The following table holds the defect formation energy and gap between filled and empty levels of 10 point defects in crystals that contain gallium. All values come from calculations with PBEsol in ABINIT.

| crystal | crystal structure | defect | defect formation energy (eV) | gap between filled and empty levels (eV) |
|---|---|---|---|---|
| AlGa3O6 | Cm | O vacancy (site 2 of 6), cell of 29 atoms | 4.2 | 2.791 |
| ScAlGa3InN6 | R3 | N vacancy (next to 3 Ga and 1 Sc), cell of 23 atoms | 3.3 | 0.000 |
| Al2Ga3P5 | R3m | Al-on-Ga antisite (site 1 of 3), cell of 30 atoms | -0.3 | 1.381 |
| GaAl3N4 | Pm-3m | N interstitial, cell of 33 atoms | 4.9 | 0.000 |
| ScGa2InO6 | R3 | Sc-on-In antisite, cell of 40 atoms | -5.0 | 3.148 |
| Al2Ga6AsP7 | P3m1 | Ga vacancy (site 5 of 6), cell of 47 atoms | 4.0 | 0.000 |
| MgGa2O4 | Imma | O vacancy (next to 3 Ga and 1 Mg), cell of 27 atoms | 5.0 | 1.427 |
| Na2AlGaO4 | Pc | O vacancy (site 4 of 4), cell of 31 atoms | 4.3 | 2.985 |
| AlGaIn2AsP3 | Amm2 | Al-on-In antisite, cell of 32 atoms | -0.7 | 0.767 |
| Al2GaN3 | P3m1 | Ga-on-Al antisite (site 1 of 2), cell of 24 atoms | 1.8 | 2.873 |

Comparing the defect formation energy with the gap between filled and empty levels, we see no consistent pattern.

We treat all defects as neutral and compute their energies for atoms exchanged with the pure elements.